**Crystals that contain silicon: volume per atom and density**

This page collects the calculated volume per atom and density of 9 crystals that contain silicon, obtained with PET-MAD-S 1.6+D3(BJ) in UPET 0.3.1. Unlike the other columns, the mean atomic mass is taken from the formula.

```
crystal          structure  mean atomic mass (u)  volume per atom (Å³)  density (g/cm³)
Mg2Si         antifluorite                 25.56                 20.76              2.0
ZrSi3O8               Fmm2                 25.29                 20.32              2.1
ZrTiSi2O8               P3                 26.94                 19.18              2.3
SiO2                  Ima2                 20.03                 17.49              1.9
SiO2                 Fd-3m                 20.03                 16.84              2.0
TiPtSi                Pnma                 90.34                 14.54             10.3
SiO2                I4/mcm                 20.03                 12.27              2.7
Zn4SiGeSn2N8            P1                 44.48                 11.96              6.2
Si8GeSnC10              Pm                 26.81                 10.96              4.1
```

Crystals with a higher mean atomic mass mostly have a higher density as well. One exception is Mg2Si compared with SiO2 (I4/mcm): a higher mean atomic mass (25.56 u against 20.03 u), but a lower density (2.0 g/cm³ against 2.7 g/cm³). Although the atoms of Mg2Si are heavier, its volume per atom of 20.76 Å³ against 12.27 Å³ for SiO2 (I4/mcm) more than makes up for it, so Mg2Si is the less dense of the two. Crystals that contain oxygen (5 in the table) average 2.2 g/cm³ in density, the rest 5.7 g/cm³.

These calculations say nothing about whether each crystal can be made, and some of them have only been proposed on paper.